Listed below are 11 films that contain tellurium together with their ionisation energy and band gap, each obtained from a WC calculation in SIESTA 5.4.2. The crystal structures were relaxed beforehand with PBE, a different method from the one used for the values here.

```
crystal            crystal structure    film  ionisation energy (eV)  band gap (eV)
Cd3Hg2Te4Se(100)               I-4m2   7.0 Å                   5.089            1.2
K2SiPbTe4(010)                  C2/m   8.4 Å                   4.294            1.3
MgZnCdTe3(11-20)                P3m1   4.5 Å                   5.694            2.6
HgTe(10-10)                   P3_221  17.8 Å                   4.824            0.9
AgSnTeSe(11-20)                  R3m   8.4 Å                   5.085            0.2
Zn5Te3Se2(11-20)                 R3m   6.4 Å                   5.412            2.0
ZnCdTe2(11-20)                  P3m1   4.5 Å                   5.694            2.7
MgCd4TeS4(100)                 I-4m2   4.3 Å                   5.236            1.8
MgCd2Te2Se(11-20)               P3m1   6.8 Å                   5.524            1.9
HfReTe2S2(110)                  Imm2   5.3 Å                   5.042            0.5
Ge2SnTe2S(010)                    Cm   8.4 Å                   4.737            0.8
```

Taken as a whole, the table suggests that a higher ionisation energy usually accompanies a larger band gap. One departure from the trend involves K2SiPbTe4(010) and AgSnTeSe(11-20). The band gap is 1.3 eV for K2SiPbTe4(010) and 0.2 eV for AgSnTeSe(11-20), whereas the ionisation energy is 4.294 eV and 5.085 eV respectively, so the ionisation energy of K2SiPbTe4(010) is lower despite its larger band gap. Splitting the table, the 3 entries that contain zinc average 2.4 eV in band gap, compared with 1.1 eV for the others.